The table lists density and mean nearest-neighbour distance for 13 crystals that contain germanium. We compute every value with PET-MAD-S 1.6, running UPET.

```
crystal	density (g/cm³)	mean nearest-neighbour distance (Å)
Zr2Hf2Si3Ge (Pm)	8.227	2.590
GeSnBi2Te5 (Cm)	6.719	2.941
SrGePbO4 (P2_12_12_1)	6.527	1.931
Si6Ge3Pb2C5 (P3m1)	5.544	2.104
ScVSiGe (Pmc2_1)	5.144	2.519
GeSiC2 (P-4m2)	4.654	1.917
Ge5SeS4 (Immm)	4.639	2.712
CsGeI3 (R3m)	4.409	3.065
TiGeO3 (P4mm)	4.382	1.901
Si2GeN4 (I-42d)	4.357	1.753
SiGeC14 (Imm2)	3.978	1.595
GeO2 (Cc)	3.589	1.738
GeO2 (P6_222)	3.532	1.729
```

Zr2Hf2Si3Ge has the highest density in the table, 8.227 g/cm³, and GeO2 (P6_222) has the lowest, 3.532 g/cm³. When the mean nearest-neighbour distance goes up, the density mostly goes up with it. Take CsGeI3 and SrGePbO4. The mean nearest-neighbour distance of CsGeI3 is larger, 3.065 Å against 1.931 Å, but its density, 4.409 g/cm³, is lower than that of SrGePbO4, 6.527 g/cm³.